### Calculated outward shift of the neighbours, maximum shift of a host atom and defect formation energy for tantalum vacancies in crystals that contain carbon

The outward shift of the neighbours, maximum shift of a host atom and defect formation energy of 7 tantalum vacancies in crystals that contain carbon were computed in VASP at the r2SCAN level and are listed here.

```
crystal,crystal structure,defect,mean outward shift of neighbours (Å),max. shift of a host atom (Å),defect formation energy (eV)
Ta3CN2,Pmm2,"Ta vacancy (site 1 of 4), cell of 23 atoms",0.16,0.3,5.72
ScTaC2,Pmmn,"Ta vacancy, cell of 31 atoms",0.12,0.2,9.57
TiTaCN,P4/mmm,"Ta vacancy, cell of 31 atoms",0.02,0.1,2.26
TaMoC2,P-6m2,"Ta vacancy, cell of 35 atoms",0.11,0.1,4.55
HfTaC2,R-3m,"Ta vacancy, cell of 27 atoms",0.11,0.1,6.04
Ta3NbC4,P-6m2,"Ta vacancy (site 2 of 2), cell of 31 atoms",0.06,0.1,4.03
TiTa2NbC4,R3m,"Ta vacancy (site 2 of 2), cell of 31 atoms",0.05,0.1,4.20
```

In most pairs, the crystal with the higher defect formation energy also has the larger outward shift of the neighbours. The Ta vacancy in ScTaC2 and the Ta vacancy in Ta3CN2 run against this tendency: the Ta vacancy in ScTaC2 has the higher defect formation energy (9.57 eV against 5.72 eV), yet its outward shift of the neighbours is smaller, 0.12 Å against 0.16 Å. Defect energies are for neutral defects and for atoms exchanged with the pure elements.